In VASP 6.6.1, we ran rev-vdW-DF2 calculations on 8 point defects in crystals that contain selenium. The table holds the resulting defect formation energy, maximum shift of a host atom, gap between filled and empty levels and outward shift of the neighbours.

| crystal | crystal structure | defect | defect formation energy (eV) | max. shift of a host atom (Å) | gap between filled and empty levels (eV) | mean outward shift of neighbours (Å) |
|---|---|---|---|---|---|---|
| WMoTe2Se2 | P-6m2 | Mo vacancy, −0.75% biaxial strain in the (0001) plane, cell of 23 atoms | 5.016 | 0.0 | 0.00 | -0.04 |
| MoSe2 | P6_3/mmc | Mo-on-Se antisite, cell of 24 atoms | 3.889 | 0.1 | 0.00 | -0.07 |
| WMo3Te4Se4 | Pm | Te vacancy (site 2 of 4), cell of 23 atoms | 2.783 | 0.1 | 0.07 | -0.08 |
| SnSeS | P6_3mc | S-on-Sn antisite, cell of 24 atoms | 2.283 | 0.1 | 0.50 | -0.07 |
| GeSb2Te2Se2 | R3m | Se vacancy (next to 3 Ge and 3 Sb), cell of 27 atoms | 1.870 | 0.2 | 0.06 | -0.09 |
| PdSeS | P2_1/c | Pd vacancy (site 1 of 2), cell of 23 atoms | 1.366 | 0.2 | 0.00 | 0.05 |
| W2Mo2Te3Se5 | Cm | Te-on-Se antisite (site 1 of 5), cell of 24 atoms | 0.755 | 0.1 | 0.74 | 0.05 |
| WMo3Te2Se6 | P3m1 | Te-on-Se antisite (site 3 of 6), cell of 36 atoms | 0.678 | 0.1 | 0.60 | 0.08 |

On the whole, the gap between filled and empty levels falls as the defect formation energy rises: where the defect formation energy is higher, the gap between filled and empty levels is mostly smaller. One exception is the Te vacancy in WMo3Te4Se4, whose defect formation energy of 2.783 eV is higher than the 1.366 eV of the Pd vacancy in PdSeS, whilst its gap between filled and empty levels, 0.07 eV, is larger than 0.00 eV. The defects are neutral, and their energies are given for atoms exchanged with the pure elements.